Maximum zone-centre phonon frequency without LO shift, elastic constant C12, elastic constant C44 and mean nearest-neighbour distance across a set of crystals that contain strontium

Here we look at 16 crystals that contain strontium. For each one, the maximum zone-centre phonon frequency without LO shift, elastic constant C12, elastic constant C44 and mean nearest-neighbour distance were computed with SevenNet-l3i5, using SevenNet 0.13.0, and the results are collected in the table.

```
crystal,structure,"max. phonon at Γ, no LO shift (cm⁻¹)",C12 (GPa),C44 (GPa),mean nearest-neighbour distance (Å)
Ba2SrTi3O9,P-3m1,732.8,98.6,93.0,2.165
Sr3ZrNb2O9,P-3m1,728.6,113.0,87.0,2.220
SrCaFe2O6,P4/mmm,496.7,83.5,61.6,2.090
Sr2GePbO6,Fm-3m,709.6,74.4,59.0,2.136
Sr2HfPbO6,Fm-3m,791.6,79.1,58.9,2.249
SrHf2SnO6,P4/mmm,729.1,85.0,58.3,2.237
Sr2ScNbO6,P4/mmm,755.7,77.7,56.8,2.160
Sr3FeWO7,I4mm,715.4,70.6,49.6,2.119
SrSc2HfGe2,I4mm,254.9,61.8,22.2,2.925
Sr2NiCuSb2,P-6m2,168.4,58.9,21.9,2.848
BaSrTaInO6,F-43m,813.1,89.1,21.0,2.206
Sr5AlIn4,P4/mmm,143.5,24.9,19.7,3.494
SrCd,CsCl type,73.3,14.3,15.8,3.533
Sr2Cd5Ag5,P-6m2,179.4,39.1,13.2,2.985
SrZnO2,R-3m,780.2,31.3,4.6,1.969
Sr3Ga,Fm-3m,102.3,16.3,2.4,3.650
```

There is a tendency here, though not a strict law. A higher elastic constant C12 generally goes with a higher maximum zone-centre phonon frequency without LO shift. SrCaFe2O6 and SrZnO2 run against this tendency. SrCaFe2O6 has the higher elastic constant C12 of the two (83.5 GPa and 31.3 GPa), while its maximum zone-centre phonon frequency without LO shift is lower (496.7 cm⁻¹ and 780.2 cm⁻¹).

Sr3ZrNb2O9 and Sr2HfPbO6 break the trend as well: Sr3ZrNb2O9 has the higher elastic constant C12 (113.0 GPa against 79.1 GPa), yet its maximum zone-centre phonon frequency without LO shift of 728.6 cm⁻¹ is lower than the 791.6 cm⁻¹ of Sr2HfPbO6. The 10 crystals that contain oxygen have a mean maximum zone-centre phonon frequency without LO shift of 725.3 cm⁻¹. For the others the mean is 153.6 cm⁻¹.